## Calculated longitudinal speed of sound, electronic permittivity, isotopically pure lattice thermal conductivity at 300 K and mean nearest-neighbour distance of crystals of three elements

The following table contains 7 crystals of three elements. For each, the longitudinal speed of sound, electronic permittivity, isotopically pure lattice thermal conductivity at 300 K and mean nearest-neighbour distance were computed with PBEsol in the unnamed plane-wave code.

| crystal | structure | longitudinal speed of sound (km/s) | electronic relative permittivity | lattice thermal conductivity at 300 K, single isotopes (W/(m K)) | mean nearest-neighbour distance (Å) |
|---|---|---|---|---|---|
| Ga5AsP4 | Imm2 | 5.8 | 11.2 | 43.53 | 2.3619 |
| MgZn5Se6 | Pmm2 | 4.4 | 6.9 | 12.47 | 2.4488 |
| ScGa5N6 | P3m1 | 7.1 | 6.2 | 99.62 | 1.9613 |
| Mg2AsN3 | Cmc2_1 | 7.8 | 4.8 | 38.97 | 1.8795 |
| Si3GeO8 | C2/m | 10.5 | 3.7 | 42.94 | 1.7774 |
| HfTiO4 | Pmc2_1 | 4.2 | 3.7 | 3.05 | 1.8903 |
| Sr2Nb2O7 | C2/m | 5.3 | 3.5 | 2.96 | 1.9611 |

The electronic permittivity ranges from 3.5 for Sr2Nb2O7 to 11.2 for Ga5AsP4. There is a general tendency for the electronic permittivity to be higher in crystals with a larger mean nearest-neighbour distance. One departure from the trend concerns Sr2Nb2O7 and Mg2AsN3. With a mean nearest-neighbour distance of 1.9611 Å, Sr2Nb2O7 lies above Mg2AsN3 at 1.8795 Å, but its electronic permittivity, 3.5, is lower than that of Mg2AsN3, 4.8. The 3 crystals that contain oxygen have a mean electronic permittivity of 3.6, compared with 7.3 for the remaining ones.